# Calculated density of states near the Fermi level and Fermi velocity for crystals that contain tellurium

The following table covers 14 crystals that contain tellurium and gives their density of states near the Fermi level and Fermi velocity as calculated with LDA in GPAW 26.7.0. The crystal structures come from an earlier relaxation with PBE. Unlike the other columns, the mean atomic mass follows from the formula rather than from the calculations. Calculations like these leave open whether every listed crystal can be made, and some exist only on paper.

| crystal | structure | mean atomic mass (u) | DOS within 0.2 eV of the Fermi level (states/eV per atom) | mean Fermi velocity (×10⁵ m/s) |
|---|---|---|---|---|
| LiGaTeO | P3m1 | 55.1 | 0.4 | 6.021 |
| LiGaTeS | P3m1 | 59.1 | 0.3 | 4.919 |
| Cu2TeSe | P-6m2 | 83.4 | 0.6 | 6.245 |
| CrTe | NiAs type | 89.8 | 0.7 | 3.573 |
| InAgTeO | P3m1 | 91.6 | 0.4 | 4.529 |
| CoNiTe2 | P-3m1 | 93.2 | 0.8 | 3.341 |
| AlAgTe2 | R-3m | 97.5 | 0.4 | 5.258 |
| GaInTeSe | P4/mmm | 97.8 | 0.4 | 8.478 |
| AlInTe2 | R-3m | 99.3 | 0.2 | 6.840 |
| CsGaTeSe | Pmm2 | 102.3 | 0.2 | 3.176 |
| PdTeSe | P3m1 | 104.3 | 0.5 | 5.695 |
| CdSnTeSe | R3m | 109.4 | 0.2 | 4.979 |
| PdTe | NiAs type | 117.0 | 0.5 | 5.857 |
| CdTe | rock salt | 120.0 | 0.5 | 5.617 |

We see no clear trend linking the mean atomic mass to the Fermi velocity in these data. Splitting the table, the 3 crystals that contain indium give a mean Fermi velocity of 6.616 ×10⁵ m/s, the remaining ones 4.971 ×10⁵ m/s. GaInTeSe tops the table in Fermi velocity with 8.478 ×10⁵ m/s. CsGaTeSe sits at the bottom with 3.176 ×10⁵ m/s.